## Mean nearest-neighbour distance, shear modulus and Debye temperature of crystals that contain sodium

The mean nearest-neighbour distance, shear modulus and Debye temperature given here for 10 crystals that contain sodium were obtained by calculation, using LDA as implemented in the unnamed plane-wave code.

| crystal | structure | mean nearest-neighbour distance (Å) | shear modulus (GPa) | elastic Debye temperature (K) |
|---|---|---|---|---|
| Na2BrCl | R-3m | 2.7893 | 15.86 | 270.4 |
| Na2PdC2 | P-3m1 | 1.9203 | 23.40 | 337.4 |
| NaTaNbCuO6 | R3 | 1.9653 | 59.86 | 444.2 |
| KNaTaNbO6 | R3 | 2.0576 | 71.99 | 503.4 |
| Na2Li2Ta3NbO12 | R3 | 1.9629 | 80.93 | 515.4 |
| NaLiTaNbO6 | R3 | 1.9582 | 75.76 | 525.8 |
| Na2Li2TaNb3O12 | R3 | 1.9509 | 70.79 | 539.5 |
| Na2TaNbO6 | P4/mmm | 2.1170 | 115.35 | 648.0 |
| NaCrO2 | C2/m | 2.0514 | 88.32 | 678.0 |
| NaCoO2 | R-3m | 1.9954 | 101.76 | 697.6 |

Of all crystals in the table, NaCoO2 has the highest Debye temperature (697.6 K) and Na2BrCl the lowest (270.4 K). There is a tendency, with some exceptions, for the shear modulus to be higher in crystals where the Debye temperature is higher. Na2Li2TaNb3O12 and Na2Li2Ta3NbO12 go against this tendency. The Debye temperature of Na2Li2TaNb3O12 (539.5 K) is higher than that of Na2Li2Ta3NbO12 (515.4 K), yet its shear modulus (70.79 GPa) is lower than the shear modulus of Na2Li2Ta3NbO12 (80.93 GPa).